# Calculated density of states near the Fermi level, maximum atomic spin moment and defect formation energy of point defects in crystals that contain iron

For each of 8 point defects in crystals that contain iron, the table shows the density of states near the Fermi level, maximum atomic spin moment and defect formation energy. These figures were computed with PBEsol, using VASP.

```
crystal     crystal structure                                                                 defect  DOS within 0.4 eV of the Fermi level (states/eV per atom)  max. spin moment of an atom (μB)  defect formation energy (eV)
FeNiB                    Ima2                                    Ni-on-Fe antisite, cell of 24 atoms                                                        0.8                              1.90                          −0.1
Fe                        fcc                                       H interstitial, cell of 28 atoms                                                        1.6                              0.12                          −0.1
FeNiP                   P-62m                                    Fe-on-Ni antisite, cell of 27 atoms                                                        0.7                              1.59                           0.0
FePd3              Cu3Au type                                           Fe vacancy, cell of 31 atoms                                                        1.0                              3.23                           1.4
Cr2FeS4                spinel                                       S interstitial, cell of 29 atoms                                                        0.6                              2.77                           1.4
FeNi4Pd2Pt               Pmm2  Fe vacancy, −0.5% biaxial strain in the (010) plane, cell of 31 atoms                                                        1.2                              2.89                           1.9
Fe6CoPt                  R-3m            Fe vacancy (next to 3 Co, 10 Fe and 1 Pt), cell of 31 atoms                                                        0.8                              2.74                           2.2
KLaTaFeO6                P4mm                              O vacancy (site 4 of 4), cell of 29 atoms                                                        0.3                              3.51                           3.5
```

Crystals with a larger maximum atomic spin moment tend to have a higher defect formation energy as well. Not every crystal fits. The Fe vacancy in FePd3 has the larger maximum atomic spin moment (3.23 μB, against 2.74 μB for the Fe vacancy in Fe6CoPt) but the lower defect formation energy (1.4 eV, against 2.2 eV). These energies are for neutral defects. The pure elements serve as the source and sink of atoms.